### Calculated distance to the site's neighbours and substitution energy for point defects in crystals that contain silicon

Below are the distance to the site's neighbours and substitution energy of 17 point defects in crystals that contain silicon. The calculations used MACE-MPA-0 as implemented in MACE 0.3.16.

| crystal | crystal structure | defect | mean distance to neighbours (Å) | substitution energy (eV) |
|---|---|---|---|---|
| HfTiSi2Ge2 | F222 | Zr-doped, cell of 36 atoms | 2.846 | -0.255 |
| WMoSi2Ge2 | P4mm | Nb-doped, cell of 24 atoms | 2.692 | -0.755 |
| TiCoSi | P-62m | Ni-doped, cell of 27 atoms | 2.649 | -0.064 |
| WSi2 | P6_222 | Al-doped, cell of 27 atoms | 2.637 | 0.029 |
| LaRhSi | P2_13 | Sn-doped, cell of 24 atoms | 2.581 | 0.872 |
| Si5Sn | P3m1 | In-doped, cell of 24 atoms | 2.554 | 0.365 |
| TiNiSi | Pnma | Ge-doped, cell of 24 atoms | 2.534 | 0.495 |
| LaAlSi | I4_1md | Ge-doped, cell of 30 atoms | 2.509 | -0.114 |
| Si7Ge | R3 | Ga-doped, cell of 32 atoms | 2.446 | 0.144 |
| SiGe | R-3m | P-doped, −1% biaxial strain in the (0001) plane, cell of 28 atoms | 2.369 | -0.201 |
| Si2Ge2SnC | P3m1 | P-doped, −2% biaxial strain in the (0001) plane, cell of 24 atoms | 2.299 | -0.508 |
| Si2N2O | Cmc2_1 | As-doped, cell of 30 atoms | 2.279 | 6.906 |
| Si3N4 | P31c | Se-doped, cell of 28 atoms | 2.220 | 4.736 |
| TaSi3Ge2C2 | Cm | Sb-doped, cell of 24 atoms | 2.145 | 1.915 |
| Hf3Si3N8 | C2 | Ge-doped, cell of 28 atoms | 1.957 | 1.677 |
| Si3Ge3N8 | R3 | Ga-doped, cell of 28 atoms | 1.942 | 2.138 |
| SiP | – | C-doped, sheet, cell of 36 atoms | 1.831 | 1.325 |

The substitution energy and the distance to the site's neighbours tend to move in opposite directions: a higher substitution energy usually comes with a smaller distance to the site's neighbours. The tendency does not hold for Sn-doped LaRhSi and P-doped Si2Ge2SnC. Although Sn-doped LaRhSi has a higher substitution energy (0.872 eV against -0.508 eV), its distance to the site's neighbours of 2.581 Å is larger than the 2.299 Å of P-doped Si2Ge2SnC. The distance to the site's neighbours is largest for Zr-doped HfTiSi2Ge2, at 2.846 Å, and smallest for C-doped SiP, at 1.831 Å.

Only neutral defects are considered. Their energies assume that atoms are exchanged with the pure elements.